## Crystals of four elements and their calculated minimum direct gap and effective electron mass

Calculations with PBE in VASP give the minimum direct gap and effective electron mass for the 9 crystals of four elements in the table below. Before these calculations, the structures were relaxed with a different method, PBEsol. The mean atomic mass column is read off the formula of each crystal and was not calculated.

| crystal | minimum direct gap (eV) | mean atomic mass (u) | electron mass (mₑ) |
|---|---|---|---|
| Cs2CdPbBr6 (Fm-3m) | 2.6 | 106 | 0.27 |
| La2LuAlO6 (Pm) | 3.5 | 58 | 0.58 |
| LaYTa2O8 (C2) | 4.1 | 60 | 1.39 |
| MgCd4Te2Se3 (R3m) | 0.4 | 97 | 0.08 |
| Ba2TiPbO6 (Amm2) | 1.3 | 63 | 0.57 |
| YSc2In2N5 (R-3m) | 1.8 | 48 | 0.59 |
| Mg2ZnCdO4 (R-3m) | 1.8 | 36 | 0.26 |
| BaSrHf2O6 (I-42m) | 4.0 | 68 | 0.64 |
| KLiTa2O6 (R32) | 2.6 | 50 | 0.49 |

Crystals with a larger effective electron mass mostly have a larger minimum direct gap as well. One exception: Ba2TiPbO6 has a larger effective electron mass than Cs2CdPbBr6 (0.57 mₑ against 0.27 mₑ), while its minimum direct gap is smaller (1.3 eV against 2.6 eV). Compare also YSc2In2N5 with KLiTa2O6: with 0.59 mₑ against 0.49 mₑ, the effective electron mass of YSc2In2N5 is larger, and still the minimum direct gap of YSc2In2N5 is smaller, at 1.8 eV against 2.6 eV for KLiTa2O6. Take La2LuAlO6 and YSc2In2N5: their effective electron masses (0.58 mₑ and 0.59 mₑ) are close, while their minimum direct gaps (3.5 eV and 1.8 eV) are clearly apart. The effective electron mass ranges from 0.08 mₑ for MgCd4Te2Se3 up to 1.39 mₑ for LaYTa2O8. Of the crystals in the table, 3 contain cadmium. Their mean effective electron mass is 0.20 mₑ, while that of the others is 0.71 mₑ.